### Calculated minimum direct gap, electron affinity and ionisation energy of films with (001) faces

Calculations with PBE in CP2K 2026.2 gave the minimum direct gap, electron affinity and ionisation energy listed here for 9 films with (001) faces. Structures used here come from an earlier relaxation with r2SCAN.

```
crystal       crystal structure    film  minimum direct gap (eV)  electron affinity (eV)  ionisation energy (eV)
NaBF4(001)                 Cmcm  13.7 Å                    8.222                     1.3                    9.23
Li2TiF6(001)           P4_2/mnm   4.5 Å                    4.820                     3.7                    8.40
GeO2(001)              P4_12_12  14.4 Å                    2.206                     5.8                    8.03
HfO2(001)                  Pnma   6.5 Å                    4.210                     3.0                    7.04
MgC2(001)                I4/mmm  11.2 Å                    2.641                     4.5                    6.92
MgTiO3(001)                C2/m  12.7 Å                    2.934                     3.7                    6.64
RbCl(001)             rock salt   6.7 Å                    4.786                     1.2                    5.98
CsI3(001)                  Pnma   5.2 Å                    2.059                     3.7                    5.75
Ag4WO4(001)              I4/mmm   4.8 Å                    1.432                     3.8                    5.24
```

The minimum direct gap and the ionisation energy tend to rise together: a larger minimum direct gap usually goes with a higher ionisation energy. Compare RbCl(001) and GeO2(001): the minimum direct gap is 4.786 eV for RbCl(001) and 2.206 eV for GeO2(001), while the ionisation energy is 5.98 eV and 8.03 eV. So the crystal with the larger minimum direct gap here has the lower ionisation energy. Li2TiF6(001) and RbCl(001) have nearly the same minimum direct gap, 4.820 eV and 4.786 eV, but clearly different ionisation energies, 8.40 eV and 5.98 eV.